# Reading a table of crystals of three elements: maximum zone-centre phonon frequency without LO shift, transverse speed of sound and c-axis lattice thermal conductivity at 300 K

We begin with a table of 7 crystals of three elements, giving the maximum zone-centre phonon frequency without LO shift, transverse speed of sound and c-axis lattice thermal conductivity at 300 K of each as calculated with PBEsol in the program VASP 6.6.1.

<table>
<tr><th>crystal</th><th>structure</th><th>max. phonon at Γ, no LO shift (cm⁻¹)</th><th>transverse speed of sound (km/s)</th><th>c-axis lattice thermal conductivity at 300 K (W/(m K))</th></tr>
<tr><td>Ga2CdSe4</td><td>I-4</td><td>253.43</td><td>1.95</td><td>5.12</td></tr>
<tr><td>Li6SeS2</td><td>I4/mmm</td><td>476.55</td><td>3.80</td><td>5.45</td></tr>
<tr><td>Ga3In2Sb5</td><td>I-4m2</td><td>213.76</td><td>2.12</td><td>7.28</td></tr>
<tr><td>InAlSb2</td><td>P3m1</td><td>304.62</td><td>2.19</td><td>9.01</td></tr>
<tr><td>GaB2Sb3</td><td>P3m1</td><td>574.11</td><td>2.74</td><td>16.77</td></tr>
<tr><td>InSiP</td><td>R3m</td><td>460.73</td><td>3.10</td><td>25.85</td></tr>
<tr><td>GaCuO2</td><td>R-3m</td><td>704.93</td><td>3.13</td><td>41.42</td></tr>
</table>

- Crystals with a higher transverse speed of sound tend, on the whole, to have a higher maximum zone-centre phonon frequency without LO shift as well.
- Compare Li6SeS2 with GaB2Sb3: Li6SeS2 has the higher transverse speed of sound, 3.80 km/s as against 2.74 km/s, and yet its maximum zone-centre phonon frequency without LO shift (476.55 cm⁻¹) is lower than that of GaB2Sb3 (574.11 cm⁻¹).
- InSiP and GaCuO2 have almost the same transverse speed of sound, 3.10 km/s and 3.13 km/s, but clearly different maximum zone-centre phonon frequencies without LO shift: 460.73 cm⁻¹ and 704.93 cm⁻¹.
- Splitting the table, the mean transverse speed of sound is 2.35 km/s for the 3 crystals that contain antimony and 3.00 km/s for the remaining ones.